Below are the minimum optical phonon frequency and volume per atom of 13 crystals that contain sulfur. All values come from PBEsol calculations run in Quantum ESPRESSO 7.5.

| crystal | structure | min. optical phonon at Γ (cm⁻¹) | volume per atom (Å³) |
|---|---|---|---|
| Mg2ZnS3 | P-3m1 | 97.3 | 16.8 |
| Na4Mg2SeS3 | Fmm2 | 93.8 | 25.4 |
| CrCuS2 | R3m | 90.6 | 15.7 |
| BaS3 | P-42_1m | 77.5 | 23.8 |
| Ba2TeS | R-3m | 72.2 | 36.6 |
| Ge2TeS | Cm | 61.7 | 22.8 |
| RbAgS | P4/nmm | 56.2 | 24.5 |
| PtSnS4 | P2/m | 53.5 | 19.9 |
| Na6S5O | P3 | 53.4 | 21.5 |
| PbSnS2 | R-3m | 50.1 | 24.6 |
| KHgS | C2/m | 45.9 | 27.3 |
| CdSO4 | Cmcm | 42.3 | 13.2 |
| Mg2Ag2CS | P4mm | -75.0 | 17.4 |

Among these crystals, Ba2TeS has the largest volume per atom (36.6 Å³) and CdSO4 the smallest (13.2 Å³). No clear connection between volume per atom and minimum optical phonon frequency appears in these results.

For the phonon frequencies listed here, any negative value denotes an imaginary frequency. Such a value means the structure, as set up, is not stable.